**Formation energy and density of states near the Fermi level of crystals that contain silver**

The table below lists the formation energy and density of states near the Fermi level of 13 crystals that contain silver, which I calculated with PBEsol in VASP. Unlike the calculated columns, the mean atomic mass needs nothing beyond the formula. I cannot judge from these calculations whether each of these crystals can be made. Some exist only as calculated structures on paper.

```
crystal            mean atomic mass (u)  formation energy (eV/atom)  DOS within 0.2 eV of the Fermi level (states/eV per atom)
Co3Ag3Sn2 (R-3m)                   92.2                        0.17                                                       1.13
Ag5Au3 (Pm)                       141.3                       −0.03                                                       0.28
InAg2IN2 (I-4m2)                   80.9                        0.49                                                       0.32
AgIr3 (Cmmm)                      171.1                        0.37                                                       1.55
MgZnAg2 (Heusler)                  76.4                       −0.17                                                       0.26
AlAg (C2/m)                        67.4                       −0.06                                                       0.23
Ni4CuAgSb2 (Pm)                    81.2                       −0.04                                                       0.60
AgSn3 (P-6m2)                     116.0                        0.02                                                       0.45
Li3Ce2Ag (R-3m)                    68.2                        0.16                                                       2.55
Ni4CuAgSn2 (Pm)                    80.5                       −0.09                                                       0.60
CoAgSi2 (Pmc2_1)                   55.7                       −0.20                                                       0.37
Ni3Ag3Sn2 (Pmm2)                   92.1                        0.02                                                       0.60
LiAgH2O2 (Pm)                      24.8                       −0.96                                                       0.04
```

The formation energy ranges from −0.96 eV/atom for LiAgH2O2 to 0.49 eV/atom for InAg2IN2. I see a tendency for the formation energy to follow the mean atomic mass: where the mean atomic mass is higher, the formation energy is mostly higher too. One exception is Ag5Au3: its mean atomic mass is higher than that of InAg2IN2 (141.3 u against 80.9 u), yet its formation energy is lower (−0.03 eV/atom against 0.49 eV/atom).